### Crystals of four elements, with band gaps

This table holds calculated band gaps for 9 crystals of four elements. The method is HSE06, and the program is PySCF 2.15.1. The crystal structures were relaxed beforehand with PBE+D3(BJ), a different method from the one used here. Mean atomic mass comes straight from the formula, not from the calculations.

| crystal | structure | mean atomic mass (u) | band gap (eV) |
|---|---|---|---|
| AsPN2Cl4 | Cm | 34 | 4.1 |
| Ti2BrN2Cl | Pmm2 | 40 | 1.6 |
| Al4TeSeS2 | P3m1 | 47 | 1.0 |
| AsPI4N2 | Cm | 80 | 2.0 |
| AlAuSeS | Pmm2 | 84 | 0.5 |
| HfSnSe2S2 | P2/m | 87 | 0.0 |
| CuBiI2Br2 | P2/m | 114 | 0.7 |
| BiSbTeSe2 | R3m | 123 | 0.7 |
| BiSbTe2Se | R3m | 133 | 0.2 |

The band gap ranges from 0.0 eV for HfSnSe2S2 up to 4.1 eV for AsPN2Cl4. Crystals with a higher mean atomic mass mostly have a smaller band gap. HfSnSe2S2 and BiSbTeSe2 are one counterexample. The mean atomic mass of BiSbTeSe2 (123 u) is higher than that of HfSnSe2S2 (87 u), but the band gap of BiSbTeSe2 (0.7 eV) is larger than that of HfSnSe2S2 (0.0 eV). Of the crystals here, 3 contain nitrogen. The band gap averages 2.6 eV among them and 0.5 eV among the rest.